## Results for crystals of space group P6_3/mmc that contain carbon: density, volume per atom and formation energy

In the table below are the density, volume per atom and formation energy of 11 crystals of space group P6_3/mmc that contain carbon. These values were not taken from elsewhere but calculated by us with r2SCAN in VASP.

| crystal | density (g/cm³) | volume per atom (Å³) | formation energy (eV/atom) |
|---|---|---|---|
| Hf2PbC | 13.4 | 17.88 | -0.772 |
| Hf2InC | 11.5 | 17.52 | -0.867 |
| Hf4Al3C6 | 9.3 | 11.93 | -0.856 |
| Zr2TlC | 8.9 | 18.56 | -0.794 |
| Hf3Al3C5 | 8.6 | 11.82 | -0.794 |
| Nb2SbC | 8.3 | 15.96 | -0.509 |
| Nb2AsC | 7.9 | 14.37 | -0.791 |
| Nb2PC | 7.0 | 13.64 | -0.921 |
| Nb4Al3C6 | 6.0 | 11.20 | -0.494 |
| Cr2AlC | 5.4 | 10.93 | -0.067 |
| Nb2Al3C4 | 5.2 | 11.20 | -0.433 |

The table suggests that a larger volume per atom goes, more often than not, with a higher density. This tendency does not hold everywhere. Nb2SbC has a larger volume per atom than Hf4Al3C6 (15.96 Å³ against 11.93 Å³), yet its density of 8.3 g/cm³ is lower than the 9.3 g/cm³ of Hf4Al3C6. Throughout this work the density is taken as the mean atomic mass over the volume per atom. For masses in u and volumes in Å³, this ratio times 1.6605 is the density in g/cm³.